Results for crystals that contain strontium, formation energy and volume per atom

The table lists the formation energy and volume per atom of 12 crystals that contain strontium. All values were calculated with SevenNet-0+D3(BJ) in SevenNet.

```
crystal	formation energy (eV/atom)	volume per atom (Å³)
Sr2Br2O (Cmmm)	-2.4874	26.39
BaSrZr2O6 (Amm2)	-3.3298	14.87
SrCaZr2O6 (P4/mmm)	-3.2318	14.38
SrZnAsF (P4/nmm)	-1.9224	18.77
SrZr2SnO6 (Cmmm)	-2.8834	14.13
CsSrI3 (cubic perovskite)	-1.9260	51.60
BaSrTi2O6 (P4mm)	-3.2487	12.55
Sr2I2O (Cmmm)	-2.2578	30.06
Sr2ZrTiO6 (Pmm2)	-3.2734	13.52
Sr2Cl2O (Cmmm)	-2.6534	23.65
BaSrZrHfO6 (P4/nmm)	-3.4177	14.57
Sr2NbBiO6 (I4/m)	-2.5185	14.93
```

In most cases, a higher formation energy goes with a larger volume per atom. Exceptions may occur. SrZr2SnO6 is an exception. Its formation energy is higher than that of BaSrZr2O6 (-2.8834 eV/atom against -3.3298 eV/atom). Yet its volume per atom, 14.13 Å³, is smaller than that of BaSrZr2O6, 14.87 Å³.

The tendency is likewise broken by BaSrTi2O6 and BaSrZrHfO6. For BaSrTi2O6, a formation energy of -3.2487 eV/atom is obtained. For BaSrZrHfO6, -3.4177 eV/atom is obtained. So BaSrTi2O6 has the higher formation energy. Its volume per atom of 12.55 Å³ is still smaller than that of BaSrZrHfO6 (14.57 Å³). At the top of the range in volume per atom stands CsSrI3, with 51.60 Å³. At the bottom stands BaSrTi2O6, with 12.55 Å³. If only the 5 crystals that contain zirconium are taken, the mean volume per atom is 14.29 Å³. For the others, the mean is 25.42 Å³.